The table lists the maximum atomic spin moment and maximum shift of a host atom of 11 point defects in crystals that contain niobium. All values were calculated with PBE in the unnamed plane-wave code.

```
crystal          crystal structure                                              defect  max. spin moment of an atom (μB)  max. shift of a host atom (Å)
NbVN2                         Pmm2  N vacancy (next to 2 Nb and 4 V), cell of 31 atoms                             0.171                           0.06
TaNbAl2O8                     Pnc2                 Al-on-Nb antisite, cell of 48 atoms                             0.338                           0.07
Sc2TaNbO8                       P2                   Cu interstitial, cell of 25 atoms                             0.176                           0.18
Li4Nb3Mn3Te2O16                 Cm          Li vacancy (site 2 of 4), cell of 27 atoms                             4.009                           0.22
LaYNb2O8                        C2                   Nb interstitial, cell of 25 atoms                             0.213                           0.28
Na2TaNbO6                       R3                        Nb vacancy, cell of 39 atoms                             0.710                           0.30
Lu2TaNbO8                       P2          Lu vacancy (site 1 of 2), cell of 23 atoms                             0.445                           0.32
TaNbAl2N4O2                     P1          Al vacancy (site 1 of 2), cell of 29 atoms                             0.605                           0.32
TiNbCo4                      F-43m                        Nb vacancy, cell of 23 atoms                             0.813                           0.35
Li2TaNbO6                       R3                        Ta vacancy, cell of 39 atoms                             0.849                           0.68
Ba2NbFeO6                     Amm2                   Nb interstitial, cell of 31 atoms                             3.213                           2.96
```

The Li vacancy in Li4Nb3Mn3Te2O16 has the largest maximum atomic spin moment in the table, 4.009 μB. The N vacancy in NbVN2 has the smallest maximum atomic spin moment, 0.171 μB. As a rule of thumb, a larger maximum shift of a host atom comes with a larger maximum atomic spin moment in this table. Some crystals do not follow it. One exception is the Lu vacancy in Lu2TaNbO8. It has a larger maximum shift of a host atom than the Li vacancy in Li4Nb3Mn3Te2O16 (0.32 Å against 0.22 Å), but its maximum atomic spin moment is smaller (0.445 μB against 4.009 μB). Of the crystals listed, 6 contain tantalum. On average their maximum atomic spin moment is 0.520 μB. The other crystals average 1.684 μB.